We calculate the density and volume per atom of 16 crystals of space group P4/nmm that contain selenium with r2SCAN, using VASP 6.6.1, and collect the values in the table below. The mean atomic mass in the table follows from the formula and is not a calculated result.

```
crystal  density (g/cm³)  mean atomic mass (u)  volume per atom (Å³)
CuBiSeO            8.826                    92                 17.29
ZrSeO              6.862                    62                 15.02
SiSnSe             5.517                    75                 22.65
Cd2TeSe            6.956                   108                 25.75
Mg2SeS             3.492                    40                 18.98
MoSeO              6.765                    64                 15.62
NaAgSe             4.981                    70                 23.32
Ge2SeS             4.739                    64                 22.45
WSe3               5.002                   105                 34.92
RbLiSe             3.574                    57                 26.54
Pb2SeS             7.758                   131                 28.12
ZrSiSe             5.896                    66                 18.61
HgPbSe             9.257                   162                 29.10
Zn2SeS             5.710                    60                 17.58
Sn2TeSe            6.162                   111                 29.91
SnPbSe2            7.112                   121                 28.24
```

- HgPbSe has the highest density in the table, at 9.257 g/cm³, and Mg2SeS the lowest, at 3.492 g/cm³.
- Where the density is higher, the mean atomic mass is mostly higher too.
- The tendency does not hold between ZrSeO and WSe3: the density is 6.862 g/cm³ for ZrSeO and 5.002 g/cm³ for WSe3, but the mean atomic mass is 62 u for ZrSeO and 105 u for WSe3, so ZrSeO has the lower mean atomic mass.
- The lower density of WSe3 comes from the space its atoms occupy. Each takes 34.92 Å³, compared with 15.02 Å³ in ZrSeO, which outweighs the higher mean atomic mass of WSe3.